# Gap between filled and empty levels and maximum atomic spin moment of point defects in crystals that contain sulfur

Here we look at 14 point defects in crystals that contain sulfur. For each one, the gap between filled and empty levels and maximum atomic spin moment were calculated with PBE, using the unnamed plane-wave code.

\begin{tabular}{lrrrr}
\hline
crystal & crystal structure & defect & gap between filled and empty levels (eV) & max. spin moment of an atom (μB) \\
\hline
HfSn3S8 & R-3m & Sb-doped, cell of 48 atoms & 0.1 & 0.2 \\
Hg3S2Cl2 & I2\_13 & As-doped, cell of 28 atoms & 0.3 & 0.2 \\
Mg2ZnSe2S & I-4m2 & 11.1\% As & 0.0 & 0.3 \\
Mg4Te3S & P3m1 & H interstitial, cell of 33 atoms & 0.4 & 0.3 \\
Ga2TeS2 & I4\_1md & 25\% As & 0.5 & 0.4 \\
Ca2CdHgS4 & P3m1 & 6.25\% P & 0.2 & 0.4 \\
NbAu3Se3S & R3m & Mo-doped, cell of 32 atoms & 0.0 & 0.5 \\
RuS2 & Pnnm & Mn-doped, cell of 24 atoms & 0.1 & 1.1 \\
Ni3SO6 & R3 & N-doped, cell of 40 atoms & 0.2 & 1.6 \\
SrLiSbS3 & P2\_1/c & Co-doped, cell of 24 atoms & 0.3 & 1.7 \\
CsFeS2 & Immm & Fe vacancy, cell of 31 atoms & 0.1 & 2.7 \\
K2MnS2 & Ibam & 25\% As & 0.0 & 3.8 \\
Rb2MnS2 & Ibam & H interstitial, cell of 31 atoms & 0.9 & 4.1 \\
CdS & I-4m2 & 25\% Mn, +2\% biaxial strain in the (001) plane & 0.4 & 4.1 \\
\hline
\end{tabular}

If you compare the gap between filled and empty levels with the maximum atomic spin moment, you will not find any clear pattern here.